# Maximum gap near the Fermi level and maximum atomic spin moment calculated for point defects in crystals that contain titanium

The following table gives the maximum gap near the Fermi level and maximum atomic spin moment of 17 point defects in crystals that contain titanium, as calculated in VASP with PBE.

\begin{tabular}{lrrrr}
\hline
crystal & crystal structure & defect & max. gap near the Fermi level (eV) & max. spin moment of an atom (μB) \\
\hline
Mg2TiO4 & Imma & Mg-on-Ti antisite, cell of 28 atoms & 2.4 & 0.3 \\
TiO2 & C2/m & 12.5\% N & 1.1 & 0.5 \\
TiFeO3 & R3c & Ge-doped, cell of 40 atoms & 0.3 & 3.5 \\
Ba2HfTiO6 & Amm2 & N-doped, cell of 40 atoms & 1.6 & 0.5 \\
Hf2TiVO8 & P2/m & V-on-Hf antisite, cell of 24 atoms & 1.0 & 1.0 \\
ZrHfTi2O8 & Cmm2 & O vacancy (site 4 of 4), cell of 23 atoms & 2.2 & 0.5 \\
MgTiO3 & R-3 & Sb-doped, cell of 40 atoms & 1.9 & 0.2 \\
BaTiO3 & Amm2 & P-doped, cell of 30 atoms & 0.8 & 0.3 \\
TiSi2O6 & C2 & 4.17\% P & 1.3 & 0.4 \\
TiZnO3 & R-3 & Bi-doped, cell of 40 atoms & 1.6 & 0.1 \\
Ti3MnO8 & P6\_3mc & Sn-doped, cell of 24 atoms & 1.7 & 2.8 \\
BaSrTi2O6 & I4mm & 4.17\% As & 0.6 & 0.3 \\
BaTiAl2O6 & R-3 & Ni-doped, cell of 40 atoms & 1.0 & 0.7 \\
TiSiC2 & P6\_3mc & P-doped, cell of 32 atoms & 0.5 & 0.2 \\
Mg4TiN4 & P-43m & 12.5\% C & 1.2 & 0.3 \\
TiMnO3 & R-3 & V-doped, cell of 40 atoms & 0.6 & 4.3 \\
Ti3Sn3N8 & P-6 & 4.17\% C & 0.7 & 0.3 \\
\hline
\end{tabular}

No consistent pattern links the maximum gap near the Fermi level to the maximum atomic spin moment here.